Density and mean nearest-neighbour distance of crystals that contain oxygen

The rows hold 8 crystals that contain oxygen. Their density and mean nearest-neighbour distance are calculated values, obtained with PET-OMAD-S in UPET. The mean atomic masses need no calculation. The formulas fix them.

| crystal | structure | mean atomic mass (u) | density (g/cm³) | mean nearest-neighbour distance (Å) |
|---|---|---|---|---|
| MgCd3O4 | P3m1 | 53.2 | 5.84 | 2.106 |
| ZrHfO4 | P2_1/c | 55.6 | 7.37 | 2.080 |
| BaW2PbO8 | I-4 | 70.0 | 7.42 | 1.938 |
| Li2CdSiO4 | C2/m | 27.3 | 4.71 | 1.898 |
| SiGe2PbO8 | Cmm2 | 42.4 | 6.97 | 1.861 |
| ScPO4 | I-4 | 23.3 | 1.78 | 1.608 |
| B6O | R-3m | 11.6 | 2.63 | 1.574 |
| BaCO3 | Pnma | 39.5 | 3.97 | 1.560 |

Where the mean atomic mass is higher, the density is mostly higher too. Exceptions exist. Take MgCd3O4: its mean atomic mass, 53.2 u, is higher than that of SiGe2PbO8, 42.4 u. Yet its density, 5.84 g/cm³, is lower than that of SiGe2PbO8, 6.97 g/cm³.

The density of MgCd3O4 is below that of SiGe2PbO8, though MgCd3O4 has the heavier atoms. Each atom of MgCd3O4 takes 15.1 Å³, against 10.1 Å³. Since density is mean atomic mass divided by volume per atom, that is the whole reason. At the top for density stands BaW2PbO8, with 7.42 g/cm³. At the bottom stands ScPO4, with 1.78 g/cm³.